For 16 crystals that contain carbon, the elastic constant C44, bulk modulus and volume per atom were calculated with PET-OMat-S using UPET. The results are collected in the following table.

```
crystal    structure  C44 (GPa)  bulk modulus (GPa)  volume per atom (Å³)
ZrNbC2         P-3m1      182.4               247.0                 12.19
Hf2Ti2C3N       R-3m      173.9               235.6                 11.24
ZrMnC          I-4m2       53.4               133.8                 13.91
TiRuWC        P6_3mc       72.5               243.4                 12.87
HfVCN            R3m      145.8               247.1                 10.55
Ti4AlCdC2      P-6m2       54.2               123.2                 14.59
TaNbW2CN3       P4mm       38.8               330.8                 10.66
Ge4SnC3         P3m1       49.0                91.4                 16.11
TaNb2C3        P-3m1      199.7               294.0                 11.37
Si2C           Fd-3m       66.5               101.3                 11.30
Hf2NbCN2        I4mm      118.9               256.8                 11.74
TaCrC2           P-6      125.6               294.4                 10.58
Ta2NbC3       I4/mmm      138.4               304.0                 11.30
Ti3SnC4        P-43m       50.7               143.9                 14.10
Lu6AlGaC2     P4/mmm       68.1                86.4                 21.15
Ti4Cr2CN       P-3m1       27.8               179.3                 12.76
```

Of all crystals listed, TaNbW2CN3 shows the highest bulk modulus (330.8 GPa). At the other end of the range stands Lu6AlGaC2, with 86.4 GPa. As a rule, though not without exceptions, a larger volume per atom is accompanied by a lower bulk modulus. The trend does not hold for all pairs. The volume per atom of TiRuWC is larger than that of Si2C (12.87 Å³ against 11.30 Å³), but its bulk modulus is higher (243.4 GPa against 101.3 GPa). Another case of this kind concerns Hf2NbCN2 and Hf2Ti2C3N. The volume per atom of Hf2NbCN2, at 11.74 Å³, is larger than the 11.24 Å³ found for Hf2Ti2C3N. Nevertheless, its bulk modulus is higher, with 256.8 GPa compared with 235.6 GPa.